Crystals that contain copper: net spin moments per atom

The table gives net spin moments per atom for 6 crystals that contain copper, calculated with PBE in GPAW. Relaxation of the structures was done earlier, with rev-vdW-DF2. The mean atomic mass column follows directly from each formula.

| crystal | net moment per atom (μB) | mean atomic mass (u) |
|---|---|---|
| CuBr2 (CdI2 type) | 0.000 | 74 |
| CuGe2Pb3O6 (P4mm) | 0.009 | 77 |
| CuGe2Sn3O6 (P4mm) | 0.011 | 55 |
| CuGe2SnO5 (P3m1) | 0.021 | 45 |
| FeCuTeO (P4/nmm) | 0.896 | 66 |
| FeCuSO (P4/nmm) | 1.015 | 42 |

As a rule, though not in every case, the crystals with a larger net spin moment per atom have a lower mean atomic mass. The tendency fails for CuGe2Pb3O6 and CuBr2: net spin moment per atom 0.009 μB against 0.000 μB, mean atomic mass 77 u against 74 u. The crystal with the larger net spin moment per atom, CuGe2Pb3O6, has the higher mean atomic mass. Split by whether they contain germanium, the crystals give mean net spin moments per atom of 0.014 μB for the 3 that do and 0.637 μB for the others.